**Computed density, lattice parameter a and formation energy for crystals of space group Fm-3m that contain fluorine**

For 14 crystals of space group Fm-3m that contain fluorine I have computed the density, lattice parameter a and formation energy with PET-MAD-S 1.6, using UPET. The results are collected in the table below.

| crystal | density (g/cm³) | a (Å) | formation energy (eV/atom) |
|---|---|---|---|
| Cs2PbClF6 | 4.6 | 9.6657 | -2.1990 |
| Rb2HgBiF6 | 5.3 | 9.5359 | -2.3753 |
| Cs2TlWF6 | 6.2 | 9.3808 | -2.3930 |
| Na2YAuF6 | 3.9 | 9.1257 | -2.7166 |
| Cs2CdHgF6 | 6.2 | 9.0585 | -2.4890 |
| Cs2GeF6 | 4.2 | 8.9763 | -3.0381 |
| Cs2AgPdF6 | 5.7 | 8.8224 | -2.1574 |
| CaPbF6 | 3.7 | 8.6306 | -2.9214 |
| K2AgPdF6 | 4.3 | 8.5848 | -2.1252 |
| CaSnF6 | 3.0 | 8.4328 | -3.3217 |
| Li6MgF8 | 2.7 | 8.1308 | -3.2861 |
| K2SiF6 | 2.8 | 8.0444 | -3.4415 |
| NaAsF6 | 2.8 | 7.9845 | -2.5865 |
| SiF3 | 2.5 | 7.6462 | -2.7511 |

- Of the crystals in the table, K2AgPdF6 has the highest formation energy, -2.1252 eV/atom, and K2SiF6 the lowest, -3.4415 eV/atom.
- Looking down the table, I see that the crystals with a higher formation energy mostly show a higher density too.
- I note an exception in K2AgPdF6 and Cs2CdHgF6. Although K2AgPdF6 has a higher formation energy (-2.1252 eV/atom) than Cs2CdHgF6 (-2.4890 eV/atom), its density of 4.3 g/cm³ is lower than the 6.2 g/cm³ found for Cs2CdHgF6.
- I find another exception in NaAsF6 and Cs2GeF6. With a formation energy of -2.5865 eV/atom, NaAsF6 exceeds Cs2GeF6 (-3.0381 eV/atom), but the density of NaAsF6, 2.8 g/cm³, is lower than the 4.2 g/cm³ found for Cs2GeF6.